The table below lists the band gap and mean nearest-neighbour distance of 6 sheets that contain selenium, all calculated with PBE in VASP.

```
crystal        band gap (eV)  mean nearest-neighbour distance (Å)
VReSeS3                1.021                               2.3792
NbW3Se2S6              0.000                               2.4463
Nb3WSe2S6              0.000                               2.4631
TiSnSe3S               0.000                               2.5501
NbSe2                  0.000                               2.6152
ScGa2SbTe4Se2          0.000                               2.7562
```

The largest mean nearest-neighbour distance belongs to ScGa2SbTe4Se2 (2.7562 Å), the smallest to VReSeS3 (2.3792 Å). On the whole, band gap goes down as mean nearest-neighbour distance goes up: where the mean nearest-neighbour distance is larger, the band gap tends to be smaller.